# Table of calculated distance to the site's neighbours and maximum gap near the Fermi level for point defects in crystals that contain lithium

The table below lists the distance to the site's neighbours and maximum gap near the Fermi level of 11 point defects in crystals that contain lithium, calculated with PBE in VASP 6.6.1.

```
crystal     crystal structure                      defect  mean distance to neighbours (Å)  max. gap near the Fermi level (eV)
Li5TaO5                  C2/m                       20% F                            2.153                               3.718
Li2TaNbO6                  R3  Mg-doped, cell of 40 atoms                            2.128                               3.264
Li6Hf2O7                 C2/c  Ti-doped, cell of 30 atoms                            2.014                               3.158
NaLiNb2O6                  R3                      25% Ti                            1.875                               2.920
NaLiTaNbO6                 R3  Zn-doped, cell of 40 atoms                            2.255                               2.905
Li2Al3AgO6               C2/m  Ga-doped, cell of 36 atoms                            2.019                               2.260
LiSi2N3                Cmc2_1  Sb-doped, cell of 36 atoms                            2.082                               1.910
LiH                 rock salt  Ga-doped, cell of 54 atoms                            2.240                               1.508
KNaLi2Se2                P4mm  Sb-doped, cell of 24 atoms                            2.854                               1.090
Li2MoSiTe6                 Cm  Se-doped, cell of 30 atoms                            2.548                               0.238
Li2AgSb                  Cmcm  Te-doped, cell of 32 atoms                            3.049                               0.213
```

As a rule, the crystals whose distance to the site's neighbours is larger are those whose maximum gap near the Fermi level is smaller. The tendency is not without exceptions. The tendency does not hold for Li5TaO5 with 20% F and NaLiNb2O6 with 25% Ti: with 2.153 Å the distance to the site's neighbours of Li5TaO5 with 20% F is larger than the 1.875 Å of NaLiNb2O6 with 25% Ti, while the maximum gap near the Fermi level of Li5TaO5 with 20% F, 3.718 eV, is larger than that of NaLiNb2O6 with 25% Ti, 2.920 eV. At the two ends of the range in distance to the site's neighbours are NaLiNb2O6 with 25% Ti, with 1.875 Å, and Te-doped Li2AgSb, with 3.049 Å. Averaged over the 6 crystals that contain oxygen, the distance to the site's neighbours is 2.074 Å. For the others, the average is 2.555 Å.